Values of lattice parameter a, density and formation energy for 6 crystals of space group P-42m that contain selenium follow. They were calculated with PBE in GPAW 26.7.0.

```
crystal       a (Å)  density (g/cm³)  formation energy (eV/atom)
Li3PSe2S2     5.778             2.62                       −0.85
Zr2HfGeSe8    6.572             6.29                       −0.89
NaLi2TiCuSe4  6.294             3.39                       −1.05
NaLi2HfCuSe4  6.409             4.11                       −1.06
NaLi2ZrCuSe4  6.413             3.49                       −1.07
Zr3HfSe8      6.600             6.23                       −1.09
```

At −0.85 eV/atom, the formation energy of Li3PSe2S2 is the highest formation energy in the table. At −1.09 eV/atom, that of Zr3HfSe8 is the lowest formation energy. On the whole, the lattice parameter a is smaller where the formation energy is higher. The trend does not hold for Zr2HfGeSe8 and NaLi2HfCuSe4. Zr2HfGeSe8 has the higher formation energy, −0.89 eV/atom against −1.06 eV/atom, but its lattice parameter a is larger, 6.572 Å against 6.409 Å. With only one element changing down its group, the formation energy goes up and down: NaLi2TiCuSe4 −1.05 eV/atom, NaLi2ZrCuSe4 −1.07 eV/atom, NaLi2HfCuSe4 −1.06 eV/atom.